### Calculated density, band gap and mean nearest-neighbour distance of crystals that contain cadmium

This table brings together the density, band gap and mean nearest-neighbour distance of 7 crystals that contain cadmium. The numbers come from calculations with r2SCAN in VASP 6.6.1. The column with the mean atomic mass needs no calculation, since it follows from the chemical formula.

| crystal | structure | mean atomic mass (u) | density (g/cm³) | band gap (eV) | mean nearest-neighbour distance (Å) |
|---|---|---|---|---|---|
| LiGa2Cd | P2/m | 65 | 6.060 | 0.0 | 2.7532 |
| CaZnCd2O4 | P-42m | 49 | 5.305 | 1.2 | 2.0772 |
| Zn4Cd2SnPbTe8 | Pm | 115 | 5.816 | 1.1 | 2.7214 |
| CdSiTeC | R3m | 70 | 5.166 | 0.0 | 2.1127 |
| CdCu2GeSe4 | I-42m | 79 | 5.638 | 0.2 | 2.4403 |
| CdPb3Te4 | I4/mmm | 156 | 7.771 | 0.0 | 3.1502 |
| CdCu | Fd-3m | 88 | 9.136 | 0.0 | 2.7490 |

The density spans from 5.166 g/cm³ for CdSiTeC up to 9.136 g/cm³ for CdCu. Crystals with a higher density mostly have a larger mean nearest-neighbour distance as well, though the trend is not strict. Not every crystal fits, though. CaZnCd2O4 has a density of 5.305 g/cm³ against 5.166 g/cm³ for CdSiTeC, but its mean nearest-neighbour distance, at 2.0772 Å, is smaller than the 2.1127 Å of CdSiTeC.